I ran vdW-DF-cx calculations in SIESTA 5.4.2 for 9 crystals that contain sodium, and the table gives the resulting band gaps. These values refer to structures relaxed beforehand with PBE. The mean atomic mass follows from the formula alone and was not calculated.

\begin{tabular}{lrrr}
\hline
crystal & structure & mean atomic mass (u) & band gap (eV) \\
\hline
NaScBi2Sb2 & Amm2 & 122 & 0.00 \\
NaY2ScS4 & C2/m & 47 & 0.00 \\
NaCoO2 & Pmmn & 28 & 0.00 \\
NaMo3Se3 & P6\_3/m & 78 & 0.00 \\
Na5CoSO2 & P4/mmm & 26 & 0.49 \\
NaCoO2 & R-3m & 28 & 0.73 \\
NaCoO2 & P-3m1 & 28 & 0.78 \\
NaMgF3 & cubic perovskite & 21 & 6.14 \\
RbNaMg2F6 & P4/mmm & 27 & 6.55 \\
\hline
\end{tabular}

There is a general tendency for the band gap to be smaller in crystals whose mean atomic mass is higher, with some departures. Compare NaCoO2 (P-3m1) with Na5CoSO2. The mean atomic mass is 28 u for NaCoO2 (P-3m1) and 26 u for Na5CoSO2, so it is higher for NaCoO2 (P-3m1), yet the band gap of NaCoO2 (P-3m1), 0.78 eV, is larger than the 0.49 eV of Na5CoSO2. Calculations of this kind do not establish whether all of these crystals can actually be made, and some of them exist only on paper.